Table: minimum direct gap and surface energy of films with (001) faces

Calculations with PBEsol in FLEUR gave the minimum direct gap and surface energy listed here. The table holds 8 films with (001) faces.

| crystal | crystal structure | film | minimum direct gap (eV) | surface energy (J/m²) |
|---|---|---|---|---|
| PbSe(001) | rock salt | 15.3 Å | 0.583 | 0.259 |
| RbCl(001) | rock salt | 9.8 Å | 4.867 | 0.116 |
| PbTe(001) | rock salt | 6.4 Å | 1.189 | 0.190 |
| CsBr(001) | rock salt | 10.8 Å | 4.343 | 0.089 |
| CsCl(001) | rock salt | 3.4 Å | 4.722 | 0.112 |
| CaO(001) | rock salt | 11.9 Å | 3.299 | 0.732 |
| InI(001) | Cmcm | 9.4 Å | 1.586 | 0.186 |
| PbS(001) | rock salt | 11.8 Å | 1.160 | 0.227 |

CaO(001) has the highest surface energy, at 0.732 J/m². CsBr(001) has the lowest, at 0.089 J/m². Sort the crystals by surface energy. The minimum direct gap then mostly falls along the list. So a higher surface energy tends to go with a smaller minimum direct gap.

Compare RbCl(001) with CsBr(001). RbCl(001) has the higher surface energy: 0.116 J/m² against 0.089 J/m². Its minimum direct gap is larger, though: 4.867 eV against 4.343 eV. Compare also CaO(001) with PbTe(001). The surface energy is higher for CaO(001) (0.732 J/m²) than for PbTe(001) (0.190 J/m²). The minimum direct gap of CaO(001) (3.299 eV) is nevertheless larger than that of PbTe(001) (1.189 eV).